## Table of density, volume per atom and effective electron mass for crystals of four elements

For 7 crystals of four elements, the density, volume per atom and effective electron mass were calculated with LDA, using CP2K, and are given below. The mean atomic mass in the table was not a result of the calculations but followed from the formula.

\begin{tabular}{lrrrrr}
\hline
crystal & structure & mean atomic mass (u) & density (g/cm³) & volume per atom (Å³) & electron mass (mₑ) \\
\hline
GaInCdO4 & R3m & 51.6 & 6.829 & 12.538 & 0.15 \\
ScGaIn2O6 & R3 & 44.0 & 6.387 & 11.447 & 0.29 \\
CaLa2TiO6 & P2\_1/c & 46.2 & 5.867 & 13.069 & 1.50 \\
KLaTi2O6 & P4/mmm & 37.0 & 5.337 & 11.503 & 0.54 \\
AlInTeSe & Pm & 87.1 & 4.999 & 28.931 & 0.12 \\
Mg2ZnCdTe4 & Pm & 92.1 & 4.822 & 31.715 & 0.12 \\
ZrSiN2O & Cm & 32.7 & 3.931 & 13.799 & 1.07 \\
\hline
\end{tabular}

The 3 crystals that contain indium had a mean effective electron mass of 0.19 mₑ, the others one of 0.81 mₑ. In most cases, a higher mean atomic mass went with a smaller effective electron mass. The tendency did not hold for CaLa2TiO6 and KLaTi2O6. CaLa2TiO6 had a mean atomic mass of 46.2 u and an effective electron mass of 1.50 mₑ, while KLaTi2O6 had 37.0 u and 0.54 mₑ, so the higher mean atomic mass came with the larger effective electron mass.